Computed density of states near the Fermi level, change in volume per atom and substitution energy for a set of point defects in crystals that contain calcium

This step of the workflow collects the density of states near the Fermi level, change in volume per atom and substitution energy of 9 point defects in crystals that contain calcium, each calculated with PBE using the unnamed code.

\begin{tabular}{lrrrrr}
\hline
crystal & crystal structure & defect & DOS within 0.4 eV of the Fermi level (states/eV per atom) & change in volume (\%) & substitution energy (eV) \\
\hline
CaRh2 & cubic Laves & Ni-doped, cell of 24 atoms & 1.01 & -0.87 & 0.112 \\
Ca3TiBi2C & P-6m2 & Ge-doped, cell of 28 atoms & 0.70 & -1.49 & 0.387 \\
CaCoAgAs2 & I-4m2 & Ni-doped, cell of 30 atoms & 0.65 & 0.04 & -0.531 \\
BaCaSb4 & Pm & Bi-doped, cell of 24 atoms & 0.29 & 0.58 & 0.102 \\
Ca2InN & Cmcm & O-doped, cell of 32 atoms & 0.24 & -1.20 & -4.279 \\
CaSi2 & R-3m & Cd-doped, cell of 24 atoms & 0.21 & -0.57 & 2.058 \\
SrCa2Cu3O6 & Cmmm & F-doped, cell of 24 atoms & 0.19 & 1.28 & -1.389 \\
CaSiGe & R3m & Ga-doped, cell of 36 atoms & 0.17 & 0.74 & -0.099 \\
CaZn2Sb2 & P-3m1 & In-doped, cell of 30 atoms & 0.14 & 1.81 & 0.669 \\
\hline
\end{tabular}

Of the crystals in the table, In-doped CaZn2Sb2 has the largest change in volume per atom, at 1.81 %, and Ge-doped Ca3TiBi2C has the smallest, at −1.49 %. In this table, a larger change in volume per atom mostly goes along with a lower density of states near the Fermi level. O-doped Ca2InN and Ni-doped CaCoAgAs2 are one counterexample. The change in volume per atom of Ni-doped CaCoAgAs2 (0.04 %) is larger than that of O-doped Ca2InN (−1.20 %), but the density of states near the Fermi level of Ni-doped CaCoAgAs2 (0.65 states/eV per atom) is higher than that of O-doped Ca2InN (0.24 states/eV per atom). A further exception concerns Bi-doped BaCaSb4 and Cd-doped CaSi2. Bi-doped BaCaSb4 has the larger change in volume per atom of the two (0.58 % against −0.57 %), yet its density of states near the Fermi level of 0.29 states/eV per atom is higher than the 0.21 states/eV per atom of Cd-doped CaSi2.

The defects are neutral, and their energies are for atoms exchanged with the pure elements.